### Results for crystals of four elements: mean nearest-neighbour distance and formation energy

The following table holds calculated mean nearest-neighbour distance and formation energy for 9 crystals of four elements. The calculations used PBEsol and were run in the unnamed plane-wave code. Mean atomic masses are given by the formula of each crystal and are not calculated results.

```
crystal     structure  mean nearest-neighbour distance (Å)  formation energy (eV/atom)  mean atomic mass (u)
SnPbTeS          Pmm2                               2.9257                      -0.350                 121.4
Ga4Bi2AsP          Cm                               2.4800                      -0.058                 100.3
Ga2InB2Sb5        R3m                               2.4420                       0.290                  88.5
Zn3HgSeS3         R3m                               2.3718                      -0.622                  71.5
GaCuSiSe4         I-4                               2.3308                      -0.439                  68.2
Ga2In2AsN3         Pm                               2.0860                      -0.041                  60.8
SrTiAl2O6      P4/mmm                               1.9586                      -2.703                  28.5
ScFeBC           P4mm                               1.8332                      -0.250                  30.9
LiVMnO4          Cmcm                               1.7988                      -2.138                  25.3
```

No crystal here exceeds SnPbTeS in mean nearest-neighbour distance, and none falls below LiVMnO4. In most cases, where the mean nearest-neighbour distance is larger, the mean atomic mass is higher too. SrTiAl2O6 and ScFeBC depart from this pattern. The mean nearest-neighbour distance is larger for SrTiAl2O6 (1.9586 Å) than for ScFeBC (1.8332 Å), yet the mean atomic mass of SrTiAl2O6, at 28.5 u, is lower than the 30.9 u found for ScFeBC.